This table holds 11 crystals of space group P3m1. The minimum optical phonon frequency, elastic constant C12 and elastic constant C11 shown for each were calculated with MACE-MPA-0 in MACE.

<table>
<tr><th>crystal</th><th>min. optical phonon at Γ (cm⁻¹)</th><th>C12 (GPa)</th><th>C11 (GPa)</th></tr>
<tr><td>Zn3SiS</td><td>34</td><td>53</td><td>104.68</td></tr>
<tr><td>CdSiTeC</td><td>50</td><td>47</td><td>62.49</td></tr>
<tr><td>La2YSc3O9</td><td>34</td><td>154</td><td>174.90</td></tr>
<tr><td>HfTa3Al2C2</td><td>56</td><td>127</td><td>344.55</td></tr>
<tr><td>NiPtSi</td><td>89</td><td>166</td><td>266.78</td></tr>
<tr><td>Sr3SiS</td><td>43</td><td>34</td><td>33.25</td></tr>
<tr><td>ScAl5N6</td><td>54</td><td>125</td><td>341.80</td></tr>
<tr><td>Be2Cd2TeS3</td><td>24</td><td>37</td><td>62.83</td></tr>
<tr><td>CaAlCuSb2</td><td>45</td><td>39</td><td>92.02</td></tr>
<tr><td>Si7GeC8</td><td>89</td><td>131</td><td>438.38</td></tr>
<tr><td>MoSi4C5</td><td>99</td><td>101</td><td>376.43</td></tr>
</table>

The minimum optical phonon frequency ranges from 24 cm⁻¹ for Be2Cd2TeS3 up to 99 cm⁻¹ for MoSi4C5. On the whole, minimum optical phonon frequency rises with elastic constant C11 in this table, though not in every case. Among the exceptions I count La2YSc3O9 and CdSiTeC. Here the crystal with the higher elastic constant C11, La2YSc3O9 (174.90 GPa against 62.49 GPa), has the lower minimum optical phonon frequency (34 cm⁻¹ against 50 cm⁻¹). Among the 3 crystals that contain sulfur, the minimum optical phonon frequency averages 34 cm⁻¹. The remaining crystals average 64 cm⁻¹.